## Minimum direct gap, electron affinity and ionisation energy of films that contain oxygen

Below are calculated values of the minimum direct gap, electron affinity and ionisation energy for 6 films that contain oxygen. The method throughout was LDA, run in VASP 6.6.1. Before these calculations, all structures were relaxed with PBEsol.

| crystal | crystal structure | film | minimum direct gap (eV) | electron affinity (eV) | ionisation energy (eV) |
|---|---|---|---|---|---|
| MgO(10-10) | wurtzite | 8.6 Å | 3.0 | 2.9 | 5.8 |
| TeO2(101) | P4_12_12 | 12.2 Å | 2.6 | 3.8 | 6.4 |
| LiNbO3(0001) | R-3 | 14.2 Å | 3.9 | 3.1 | 7.1 |
| Al2O3(0001) | P3_121 | 11.0 Å | 3.6 | 3.9 | 7.3 |
| HfTiO4(110) | Pmc2_1 | 3.6 Å | 3.7 | 4.0 | 7.8 |
| SnO2(100) | P4_2/mnm | 4.8 Å | 1.9 | 6.6 | 8.3 |

The ionisation energy is highest for SnO2(100) (8.3 eV) and lowest for MgO(10-10) (5.8 eV). By and large, the ionisation energy rises with the electron affinity. Crystals whose electron affinity is larger tend to have an ionisation energy that is higher. TeO2(101) goes against this: its electron affinity is larger than that of LiNbO3(0001) (3.8 eV against 3.1 eV), yet its ionisation energy is lower (6.4 eV against 7.1 eV).